The table lists 8 crystals that contain bismuth with their density and minimum direct gap, calculated with PBE+D3 in Quantum ESPRESSO.

```
crystal    structure  density (g/cm³)  minimum direct gap (eV)
BiPSe4          Cmcm             5.20                     0.17
Bi2Te3          R-3m             7.71                     0.23
Ca3BiN         Pm-3m             4.97                     0.35
BiIO          P4/nmm             7.80                     1.82
BiBrO         P4/nmm             7.88                     2.37
LaAl2BiO6      I-42m             7.55                     2.64
BiClO         P4/nmm             7.55                     3.01
BiPO4           Cmcm             6.19                     4.08
```

Knowing the minimum direct gap of a crystal in this table says little about its density. A mean minimum direct gap of 2.78 eV holds for the 5 crystals that contain oxygen, against 0.25 eV for the rest.